For 12 point defects in crystals that contain zinc, the distance to the site's neighbours and maximum gap near the Fermi level were calculated at the r2SCAN+D3(BJ)-ATM level in the unnamed code. The results are tabulated below.

| crystal | crystal structure | defect | mean distance to neighbours (Å) | max. gap near the Fermi level (eV) |
|---|---|---|---|---|
| ZnCu2SiSe4 | I-4 | In-doped, cell of 32 atoms | 2.6942 | 0.8 |
| ZnCdHgS3 | Cm | Se-doped, cell of 36 atoms | 2.6153 | 1.1 |
| Mg5ZnO6 | Amm2 | In-doped, cell of 48 atoms | 2.1437 | 2.3 |
| NaZnP | P4/nmm | Li-doped, +3% biaxial strain in the (001) plane, cell of 24 atoms | 2.5473 | 1.0 |
| ZnMoO4 | P2/c | Hg-doped, cell of 24 atoms | 2.2810 | 2.2 |
| ZnWO4 | P2/c | Hf-doped, cell of 24 atoms | 2.0868 | 3.4 |
| ZnTe | zinc blende | Be-doped, cell of 32 atoms | 2.4751 | 2.0 |
| ZnS | P6_3mc | Re-doped, cell of 32 atoms | 2.2997 | 1.3 |
| ZnCdTe2 | R3m | 25% Al | 2.7017 | 1.2 |
| ZnCdSe2 | P3m1 | As-doped, cell of 36 atoms | 2.4492 | 1.3 |
| Zn2PN3 | Cmc2_1 | As-doped, cell of 36 atoms | 1.7890 | 2.9 |
| ZnCu2SiS4 | Pmn2_1 | As-doped, cell of 32 atoms | 2.3340 | 1.4 |

The distance to the site's neighbours ranged from 1.7890 Å for As-doped Zn2PN3 to 2.7017 Å for ZnCdTe2 with 25% Al. In most cases, the crystals with the larger maximum gap near the Fermi level showed the smaller distance to the site's neighbours. The trend did not hold for Be-doped ZnTe compared with Re-doped ZnS. Although Be-doped ZnTe had the larger maximum gap near the Fermi level (2.0 eV versus 1.3 eV), its distance to the site's neighbours (2.4751 Å) was larger than that of Re-doped ZnS (2.2997 Å).